Table of surface energy and mean nearest-neighbour distance for films that contain silver

This report covers 10 films that contain silver. For each of them I calculated the surface energy and mean nearest-neighbour distance with EAM in LAMMPS, and the table gives the values.

```
crystal         crystal structure    film  surface energy (J/m²)  mean nearest-neighbour distance (Å)
Ni5Ag2(100)                  C2/m  10.2 Å                   1.53                                2.497
CoCu2Ag(11-20)               P3m1   3.9 Å                   1.55                                2.505
CoCu3Ag(010)                 Imm2   7.3 Å                   1.51                                2.536
NiAg(11-20)               WC type   4.0 Å                   1.31                                2.542
Cu2Ag3(101)                P4/nmm   8.4 Å                   1.24                                2.652
AgAu2Pt3(100)                  C2   9.3 Å                   1.37                                2.690
AlAg3(100)                   Pmmn   4.6 Å                   0.94                                2.789
Al5Ag(100)                   C2/m  21.0 Å                   0.98                                2.837
TiAg(100)                  P4/nmm   8.7 Å                   1.30                                2.845
AgPb(110)               CsCl type  12.9 Å                   0.55                                3.042
```

CoCu2Ag(11-20) comes out with the highest surface energy in the table, 1.55 J/m², while the lowest surface energy, 0.55 J/m², belongs to AgPb(110). I see a general tendency for a larger mean nearest-neighbour distance to go with a lower surface energy. I note an exception in TiAg(100) compared with AlAg3(100): its mean nearest-neighbour distance is larger (2.845 Å versus 2.789 Å), while its surface energy is higher (1.30 J/m² versus 0.94 J/m²).